For 17 crystals of space group Ama2, the table reports Debye temperature, Poisson's ratio and longitudinal speed of sound as obtained from calculations with PET-MAD-S 1.6. These calculations were carried out in UPET 0.3.1. Mean atomic masses are fixed by the composition. They do not depend on the calculations.

```
crystal     elastic Debye temperature (K)  Poisson's ratio  longitudinal speed of sound (km/s)  mean atomic mass (u)
HfNbN2                              596.2           0.1850                               6.515                  74.9
HfWN2                               570.6           0.1939                               6.242                  97.6
ZnBeGeSnP4                          415.7           0.2337                               5.807                  48.7
ZnBePb2As4                          252.0           0.2584                               3.904                  98.6
TaW3                                322.3           0.2876                               4.540                 183.1
Ba2SnS4                             206.9           0.2881                               3.580                  74.5
GaInCdS4                            240.7           0.2895                               3.883                  60.7
Ga2CdS4                             268.4           0.2915                               4.233                  54.3
NbW3                                332.7           0.2924                               4.724                 161.1
ZnCu2GeSe4                          264.4           0.3102                               4.231                  72.6
ZnCu2PbS4                           237.9           0.3283                               3.857                  66.0
Nb2VSn                              313.8           0.3415                               4.967                  88.9
Al2CuAgTe4                          192.6           0.3447                               3.645                  92.0
SnPb2S4                             149.1           0.3447                               2.745                  94.5
Cu2HgGeTe4                          168.0           0.3511                               3.220                 113.8
Mg2AlAgS4                           314.2           0.3546                               5.540                  39.0
CuAg2AsSe4                          146.1           0.3917                               2.957                  83.8
```

The data show a tendency for the Poisson's ratio and the Debye temperature to move in opposite directions. A crystal with a higher Poisson's ratio mostly has a lower Debye temperature. One exception concerns Mg2AlAgS4 and Ba2SnS4. Of the two, Mg2AlAgS4 has the higher Poisson's ratio, at 0.3546 compared with 0.2881. Its Debye temperature of 314.2 K is nevertheless higher than the 206.9 K found for Ba2SnS4. A further exception is NbW3, which has a higher Poisson's ratio than ZnBePb2As4 (0.2924 against 0.2584). Its Debye temperature, however, is higher, at 332.7 K against 252.0 K. A mean Poisson's ratio of 0.3637 is found for the 3 crystals that contain silver. The other crystals give a mean of 0.2854.

These calculations leave open whether each crystal can be prepared. A number of them exist only on paper.